Crystals of space group Amm2 and their Poisson's ratio and longitudinal speed of sound

This table covers 13 crystals of space group Amm2. It gives their Poisson's ratio and longitudinal speed of sound, calculated with PBEsol. The program was the unnamed code. The mean atomic mass is not a calculated result. It follows from the formula.

```
crystal     Poisson's ratio  mean atomic mass (u)  longitudinal speed of sound (km/s)
Sr2NbBiO6              0.38                  57.3                                 3.6
Cu2AgSn                0.36                  88.4                                 4.1
ZrGePb2O6              0.32                  67.4                                 4.4
Ti2Pd3WGe3             0.31                  90.7                                 5.4
ScNbPb2O6              0.30                  64.8                                 4.7
GaIn3SbAs3             0.29                  95.1                                 3.9
Ta5Mo3N8               0.28                  81.5                                 6.8
ZrHfTi2N2              0.27                  65.6                                 6.7
Al2Ga2SbP3             0.26                  51.0                                 5.8
Ta2MoCN2               0.26                  83.0                                 6.8
Zr2TeSe                0.25                  97.3                                 5.2
ZrHf3CN3               0.23                  85.1                                 6.5
W2Si3Ge                0.17                  87.4                                 6.7
```

There is a negative tendency. Where the longitudinal speed of sound is higher, the Poisson's ratio is mostly lower. An exception: Ta5Mo3N8 has a higher longitudinal speed of sound than Zr2TeSe (6.8 km/s against 5.2 km/s). Its Poisson's ratio is higher all the same (0.28 against 0.25). The Poisson's ratio is highest for Sr2NbBiO6, 0.38, and lowest for W2Si3Ge, 0.17. Of the crystals listed, 3 contain oxygen. Mean Poisson's ratio: 0.33. Mean for the remainder: 0.27. The longitudinal speed of sound is almost equal for Ta2MoCN2 (6.8 km/s) and W2Si3Ge (6.7 km/s). The Poisson's ratio is not: 0.26 against 0.17.